Calculated values of band gaps for crystals that contain germanium

For 9 crystals that contain germanium, the band gaps were calculated with G0W0@PBE, using VASP 6.6.1, and are given in the following table. The structures used here are those obtained earlier by relaxation with PBEsol. The mean atomic mass is determined by the formula alone and requires no calculation.

```
crystal,structure,mean atomic mass (u),band gap (eV)
SiGeO4,Pmn2_1,27.5,5.4
GeSnSeS3,P1,61.1,2.9
NaLiMgGeO4,Cm,23.9,5.5
ScTaSiGeO8,I-4m2,37.9,5.7
HfGe3O8,P-42m,43.7,3.3
GeSnSe2S2,C2,68.9,2.6
Si2GePbO8,C2/m,38.7,2.7
HfGe3O8,Immm,43.7,3.5
Cs2Ge2I3Br3,Cm,103.1,1.0
```

The largest band gap in the table belongs to ScTaSiGeO8, with 5.7 eV, and the smallest to Cs2Ge2I3Br3, with 1.0 eV. The band gap and the mean atomic mass tend to move in opposite directions across the table. An exception is HfGe3O8 (P-42m) compared with Si2GePbO8. Although HfGe3O8 (P-42m) has the larger band gap, 3.3 eV against 2.7 eV, its mean atomic mass of 43.7 u is higher than the 38.7 u of Si2GePbO8. The mean band gap is 4.3 eV over the 6 crystals that contain oxygen and 2.2 eV over the remaining ones.